The following table gathers calculated band gaps for 8 crystals of space group P1. The calculations were performed in SIESTA at the LDA level. The crystal structures had previously been relaxed with PBE. The column giving the mean atomic mass is derived from the formula, not from the calculations.

<table>
<tr><th>crystal</th><th>mean atomic mass (u)</th><th>band gap (eV)</th></tr>
<tr><td>Na7LiB4O10</td><td>17</td><td>3.5</td></tr>
<tr><td>TaAlO4</td><td>45</td><td>3.4</td></tr>
<tr><td>TiSi2GeN4O2</td><td>26</td><td>2.4</td></tr>
<tr><td>ScAlGa6O12</td><td>34</td><td>2.3</td></tr>
<tr><td>Al5GaSb2As4</td><td>62</td><td>0.8</td></tr>
<tr><td>AlGaBiP</td><td>84</td><td>0.0</td></tr>
<tr><td>Be2SiGeAs2P2</td><td>41</td><td>0.0</td></tr>
<tr><td>In4Sb2AsP</td><td>101</td><td>0.0</td></tr>
</table>

Averaged over the 4 crystals that contain oxygen, the band gap is 2.9 eV, compared with 0.2 eV for the others. On the whole, crystals with a larger band gap have a lower mean atomic mass, though the tendency is not without exceptions. Compare TaAlO4 with ScAlGa6O12. With 3.4 eV against 2.3 eV, TaAlO4 has a larger band gap, yet its mean atomic mass of 45 u is higher than the 34 u of ScAlGa6O12. Likewise, Al5GaSb2As4 has a larger band gap than Be2SiGeAs2P2 (0.8 eV and 0.0 eV respectively), but the mean atomic mass of Al5GaSb2As4, at 62 u, is higher than that of Be2SiGeAs2P2, at 41 u. With LDA, calculated band gaps tend to fall below the measured values.